### Table of density of states near the Fermi level and substitution energy for point defects in crystals that contain carbon

The following table summarises density of states near the Fermi level and substitution energy for 9 point defects in crystals that contain carbon. The values were computed in VASP at the PBEsol level.

```
crystal	crystal structure	defect	DOS within 0.4 eV of the Fermi level (states/eV per atom)	substitution energy (eV)
NbVC2	P-6m2	S-doped, cell of 36 atoms	0.741	-1.927
TiAl2Mo3C2	P3m1	N-doped, cell of 32 atoms	0.457	-1.248
TaNbC2	R-3m	Sc-doped, cell of 32 atoms	0.327	-0.815
NbC	rock salt	Zr-doped, cell of 32 atoms	0.357	-0.507
TiTa2C3	P-3m1	B-doped, cell of 24 atoms	0.306	0.108
Nb2SnC	P6_3/mmc	B-doped, cell of 32 atoms	0.494	0.155
TiTaNb2C2	P3m1	V-doped, cell of 24 atoms	0.616	0.412
Ti4CN	Cmmm	W-doped, cell of 24 atoms	0.530	0.630
Ta2WMo2C5	P3m1	Fe-doped, cell of 40 atoms	0.381	1.452
```

The density of states near the Fermi level and the substitution energy do not appear to be related in any clear way here. Of the crystals listed, S-doped NbVC2 has the highest density of states near the Fermi level, at 0.741 states/eV per atom, and B-doped TiTa2C3 the lowest, at 0.306 states/eV per atom. Only neutral defects are considered. Atoms are taken to be exchanged with the pure elements.